This table lists the mean nearest-neighbour distance, density and formation energy of 9 crystals that contain niobium. All values were calculated with PET-OMat-S in UPET 0.3.1.

```
crystal      structure  mean nearest-neighbour distance (Å)  density (g/cm³)  formation energy (eV/atom)
NbMoS3          P2_1/m                                2.436              5.4                     -0.8959
Nb2CrN3          P-6m2                                2.176              7.5                     -0.8652
TiNbC2          P4/mmm                                2.210              6.3                     -0.7277
NbCrN2           Fd-3m                                2.105              7.3                     -0.6862
HfNbSi2           Immm                                2.648              8.1                     -0.4118
NbCo6Si3Ge3       P6mm                                2.385              7.7                     -0.3607
TaNbGa6         P4/mmm                                2.707              8.9                     -0.2289
Ta2Nb2V2C5N         Pm                                2.099              8.8                     -0.2065
TaNbW2          P4/mmm                                2.811             15.6                     -0.0514
```

Start with the extremes. TaNbW2 has the highest formation energy in the table, at -0.0514 eV/atom. NbMoS3 has the lowest, at -0.8959 eV/atom. The density and the formation energy tend to rise together in this table. A crystal with a higher density will most often have a higher formation energy. A few may break the pattern. The trend does not hold for every pair. Compare Nb2CrN3 with TiNbC2. The density of Nb2CrN3 is 7.5 g/cm³, that of TiNbC2 is 6.3 g/cm³. But the formation energy of Nb2CrN3 is lower, at -0.8652 eV/atom against -0.7277 eV/atom. The mean formation energy is -0.1623 eV/atom for the 3 crystals that contain tantalum. It is -0.6579 eV/atom for the others in the table.